We ran RPBE calculations in PySCF 2.15.1 for 9 films with (110) faces. The table shows the resulting ionisation energy and band gap. The structures were relaxed beforehand with PBEsol.

```
crystal,crystal structure,film,ionisation energy (eV),band gap (eV)
LiI(110),rock salt,4.2 Å,6.0,4.01
Cs3I2Br(110),P4/mmm,12.5 Å,5.0,3.79
ZnSe(110),–,"8 Å, Se at the surface",5.5,2.16
Zn2TeSe(110),–,"8 Å, Te at the surface",4.9,1.94
LiAgCl2(110),P4/mmm,8.0 Å,4.8,1.50
InP(110),–,"8 Å, P at the surface",5.2,1.41
EuS(110),rock salt,4.0 Å,2.8,1.16
AlSb(110),zinc blende,17.5 Å,4.9,0.71
In2SbP(110),–,"8 Å, Sb at the surface",4.1,0.60
```

In most cases, the crystal with the higher ionisation energy also has the larger band gap. Not all crystals follow this. InP(110) has a higher ionisation energy than Zn2TeSe(110), 5.2 eV against 4.9 eV. Its band gap, 1.41 eV, is still smaller than the 1.94 eV of Zn2TeSe(110). The ionisation energy is highest for LiI(110), with 6.0 eV, and lowest for EuS(110), with 2.8 eV.